## Tabulated bulk modulus and density for crystals of space group Cm

Each of the 15 crystals of space group Cm in the table has been treated with PET-MAD-S 1.6 in UPET, and the bulk modulus and density given there are the results of these calculations.

```
crystal         bulk modulus (GPa)  density (g/cm³)
ScAlGaInS6                      35             3.33
Sn4Se5S3                        42             5.20
In5Sb2As3                       50             5.61
Mg3ZnCd2Se3S3                   55             3.91
Mg3Zn6Cd3Se8S4                  57             4.51
Al4Sb2AsP                       61             3.75
In3SbAsN                        62             6.10
In7AsP6                         63             4.84
Ga4SbAsP2                       65             4.87
Si5Ge3PbC3                     103             5.00
AlIn2AsN2                      110             5.90
MoAsP                          136             6.99
AlGa4InN6                      184             5.89
Hf2Ti2CN3                      236             9.72
TaW3C2N2                       298            15.50
```

A higher bulk modulus generally goes along with a higher density in this table. A comparison of Al4Sb2AsP with Sn4Se5S3 runs the other way. With 61 GPa against 42 GPa, the bulk modulus of Al4Sb2AsP is higher, while its density, 3.75 g/cm³ against 5.20 g/cm³, is lower. Of the crystals listed, TaW3C2N2 has the highest density, at 15.50 g/cm³, and ScAlGaInS6 the lowest, at 3.33 g/cm³.